## Work function and surface energy of films that contain nickel

Calculations with PBE in Quantum ESPRESSO yielded the work function and surface energy of 7 films that contain nickel, which are listed below.

| crystal | crystal structure | film | work function (eV) | surface energy (J/m²) |
|---|---|---|---|---|
| LaNiBN(100) | P4/nmm | 5.6 Å | 2.9 | 1.5 |
| Ti3NiPt2Ge3(100) | I-4m2 | 8.3 Å | 4.1 | 1.9 |
| Al3Ni(11-20) | R-3m | 8.6 Å | 4.2 | 1.2 |
| TiAl3Ni2(10-10) | P-3m1 | 7.2 Å | 4.2 | 1.3 |
| NiCuAgSn(100) | Pmn2_1 | 4.5 Å | 4.3 | 0.8 |
| InNi2Sn(110) | Heusler | 4.5 Å | 4.5 | 0.6 |
| NiPdGe2(100) | Pmn2_1 | 7.1 Å | 4.5 | 1.2 |

Crystals with a larger work function tend to have a lower surface energy. An exception is NiPdGe2(100): its work function (4.5 eV) is larger than that of NiCuAgSn(100) (4.3 eV), yet its surface energy (1.2 J/m²) is higher than that of NiCuAgSn(100) (0.8 J/m²).